We calculated the quasiparticle mass enhancement and Sommerfeld coefficient of 10 crystals of space group Immm with PBEsol+DMFT. The runs were done in w2dynamics. The table shows the results. All structures had been relaxed with r2SCAN first. That is a different method from the one used here. The DMFT results are for the paramagnetic state at 600 K. The column for mean atomic mass follows directly from each formula.

| crystal | mean atomic mass (u) | mass enhancement | Sommerfeld coefficient γ (mJ/(K²·mol of atoms)) |
|---|---|---|---|
| Sr2CuSO2 | 50.5 | 1.017 | 0.32 |
| Ba2CuO3 | 64.4 | 1.181 | 0.33 |
| CuPb2O3 | 87.7 | 1.234 | 0.37 |
| Ti3CN2 | 30.6 | 1.136 | 0.97 |
| Pt2Mo | 162.0 | 1.080 | 1.58 |
| V3CN2 | 32.1 | 1.398 | 2.20 |
| PtRu2 | 132.4 | 1.178 | 2.23 |
| Mg2NbO3 | 31.6 | 3.107 | 2.80 |
| VPd2 | 87.9 | 1.492 | 2.93 |
| V3GeS8 | 40.2 | 2.021 | 6.17 |

The quasiparticle mass enhancement and the Sommerfeld coefficient tend to rise together. A larger quasiparticle mass enhancement mostly goes with a larger Sommerfeld coefficient. One exception is Ba2CuO3. It has a larger quasiparticle mass enhancement than Pt2Mo (1.181 against 1.080), but a smaller Sommerfeld coefficient (0.33 mJ/(K²·mol of atoms) against 1.58 mJ/(K²·mol of atoms)).

Compare also CuPb2O3 with PtRu2. CuPb2O3 has the larger quasiparticle mass enhancement of the two (1.234 and 1.178). Even so, the Sommerfeld coefficient of CuPb2O3 is smaller: 0.37 mJ/(K²·mol of atoms), against 2.23 mJ/(K²·mol of atoms) for PtRu2. Mean Sommerfeld coefficient of the 3 crystals that contain vanadium: 3.77 mJ/(K²·mol of atoms). Mean Sommerfeld coefficient of the others: 1.23 mJ/(K²·mol of atoms). The largest value of the Sommerfeld coefficient is 6.17 mJ/(K²·mol of atoms), for V3GeS8. The smallest is 0.32 mJ/(K²·mol of atoms), for Sr2CuSO2.